This brief covers 11 films with (001) faces. Their electron affinity, ionisation energy and minimum direct gap were calculated with TPSS, run in VASP 6.6.1. Structures come from an earlier relaxation with r2SCAN.

| crystal | crystal structure | film | electron affinity (eV) | ionisation energy (eV) | minimum direct gap (eV) |
|---|---|---|---|---|---|
| TaNO(001) | P2_1/c | 5.2 Å | 4.4 | 6.4 | 2.036 |
| In2AsP(001) | P2_13 | 11.1 Å | 4.3 | 4.9 | 0.621 |
| HfSnO4(001) | P2_1/m | 13.6 Å | 4.2 | 6.6 | 2.391 |
| AgCl(001) | rock salt | 8.2 Å | 4.2 | 5.4 | 2.666 |
| MgTe(001) | rock salt | 17.9 Å | 4.2 | 5.0 | 1.015 |
| SiO2(001) | C2/c | 3.4 Å | 3.3 | 8.4 | 5.199 |
| NaSbO2(001) | C2/c | 10.9 Å | 2.9 | 4.7 | 1.832 |
| CsReO4(001) | I4_1/amd | 7.3 Å | 2.8 | 7.3 | 4.492 |
| NaI(001) | rock salt | 12.8 Å | 1.9 | 6.0 | 4.087 |
| HfO2(001) | rutile | 8.0 Å | 1.7 | 5.2 | 3.503 |
| BeO(001) | P4_2/mnm | 13.4 Å | 1.3 | 7.0 | 5.723 |

The ionisation energy and the minimum direct gap broadly move together: crystals with a higher ionisation energy generally have a larger minimum direct gap. TaNO(001) and HfO2(001) run against this: TaNO(001) has the higher ionisation energy (6.4 eV against 5.2 eV), yet its minimum direct gap is smaller, 2.036 eV against 3.503 eV. The 7 crystals that contain oxygen have a mean minimum direct gap of 3.597 eV, against 2.097 eV for the others.